**Comparing minimum direct gap and mean nearest-neighbour distance across films that contain calcium**

In this example we look at 7 films that contain calcium. For each of them the table gives the minimum direct gap and mean nearest-neighbour distance, all calculated with PBEsol using VASP.

| crystal | crystal structure | film | minimum direct gap (eV) | mean nearest-neighbour distance (Å) |
|---|---|---|---|---|
| SrCaAl4Si4(11-20) | – | 8 Å, Ca at the surface | 0.941 | 2.59 |
| CaZn2Sb2(11-20) | P-3m1 | 4.4 Å | 1.549 | 2.72 |
| CaMg2Sb2(0001) | P-3m1 | 22.4 Å | 1.638 | 2.89 |
| CaPbTe2(11-20) | – | 9 Å, Te at the surface | 1.677 | 3.05 |
| CaGeN2(110) | I-42d | 5.7 Å | 1.831 | 1.95 |
| CaSe(001) | rock salt | 5.9 Å | 2.320 | 2.89 |
| CaF2(111) | fluorite | 12.5 Å | 7.031 | 2.34 |

If we sort the table by mean nearest-neighbour distance, CaPbTe2(11-20) comes out on top with 3.05 Å, and CaGeN2(110) sits at the bottom with 1.95 Å. It is worth checking whether the mean nearest-neighbour distance and the minimum direct gap are related, but in this table there is no clear connection between them.